**Calculated minimum direct gap, electron affinity and ionisation energy of films with (110) faces**

In the table that follows, 11 films with (110) faces are listed together with their minimum direct gap, electron affinity and ionisation energy. These values were not measured but calculated, with PBE+D3 in VASP. The crystal structures had been relaxed beforehand with PBEsol.

| crystal | crystal structure | film | minimum direct gap (eV) | electron affinity (eV) | ionisation energy (eV) |
|---|---|---|---|---|---|
| SiGeO4(110) | I4_1md | 6.5 Å | 2.95 | 5.5 | 8.50 |
| InN(110) | zinc blende | 14.1 Å | 0.33 | 4.9 | 5.18 |
| BeSnP2(110) | – | 10 Å, P at the surface | 0.76 | 4.8 | 5.22 |
| Be5Sn5As4P6(110) | – | 10 Å, As at the surface | 0.48 | 4.6 | 4.88 |
| GaP(110) | zinc blende | 15.4 Å | 1.73 | 4.2 | 5.29 |
| GaPO4(110) | C222_1 | 9.9 Å | 3.99 | 4.1 | 8.10 |
| Be5Sn5Sb4P6(110) | – | 10 Å, Sb at the surface | 0.61 | 4.1 | 4.57 |
| SiGe7(110) | C2/m | 13.0 Å, H-capped | 0.55 | 3.9 | 4.42 |
| SiGe2Sn(110) | I-42d | 10.3 Å, H-capped | 1.02 | 3.6 | 4.48 |
| SnC(110) | zinc blende | 7.1 Å, H-capped | 2.19 | 2.4 | 4.58 |
| Rb4HCl3(110) | P4/mmm | 16.2 Å | 3.19 | 0.9 | 3.90 |

In most cases, a crystal with a higher ionisation energy than another also had a larger electron affinity. This did not hold for GaPO4(110) and InN(110). The ionisation energy of GaPO4(110) was higher (8.10 eV against 5.18 eV), while its electron affinity was smaller (4.1 eV against 4.9 eV). Similarly, SnC(110) showed a higher ionisation energy than SiGe7(110) (4.58 eV and 4.42 eV, respectively) and nevertheless an electron affinity that was smaller (2.4 eV and 3.9 eV). The electron affinity ranged from 0.9 eV for Rb4HCl3(110) to 5.5 eV for SiGeO4(110).